The table gives estimated Vickers hardness and mean nearest-neighbour distance for 11 crystals of space group P-43m that contain nitrogen, calculated with PET-OMAD-S in UPET. Mean atomic masses come from the formulas, not from the calculations.

<table>
<tr><th>crystal</th><th>estimated Vickers hardness (GPa)</th><th>mean nearest-neighbour distance (Å)</th><th>mean atomic mass (u)</th></tr>
<tr><td>In4PN3</td><td>5.83</td><td>2.2330</td><td>66.53</td></tr>
<tr><td>Ga4As3N</td><td>6.88</td><td>2.1968</td><td>64.71</td></tr>
<tr><td>Ga4SbN3</td><td>8.73</td><td>2.1019</td><td>55.33</td></tr>
<tr><td>Ga4AsN3</td><td>10.19</td><td>2.0537</td><td>49.48</td></tr>
<tr><td>Al4PN3</td><td>10.82</td><td>1.9939</td><td>22.62</td></tr>
<tr><td>Ga4PN3</td><td>11.82</td><td>2.0317</td><td>43.99</td></tr>
<tr><td>B4As3N</td><td>20.47</td><td>1.8314</td><td>35.25</td></tr>
<tr><td>InB3N4</td><td>23.64</td><td>1.7054</td><td>25.41</td></tr>
<tr><td>Al3BN4</td><td>24.04</td><td>1.7352</td><td>18.47</td></tr>
<tr><td>B4AsN3</td><td>31.14</td><td>1.6890</td><td>20.02</td></tr>
<tr><td>B4PN3</td><td>36.02</td><td>1.6631</td><td>14.53</td></tr>
</table>

At the ends of the estimated Vickers hardness range stand In4PN3, with 5.83 GPa, and B4PN3, with 36.02 GPa. Crystals with a higher estimated Vickers hardness mostly have a smaller mean nearest-neighbour distance.

An exception is Ga4PN3. Its estimated Vickers hardness, 11.82 GPa, is higher than that of Al4PN3, 10.82 GPa, but its mean nearest-neighbour distance, 2.0317 Å, is larger than the 1.9939 Å of Al4PN3. Split by whether they contain boron, the crystals give mean estimated Vickers hardnesses of 27.06 GPa for the 5 that do and 9.04 GPa for the others.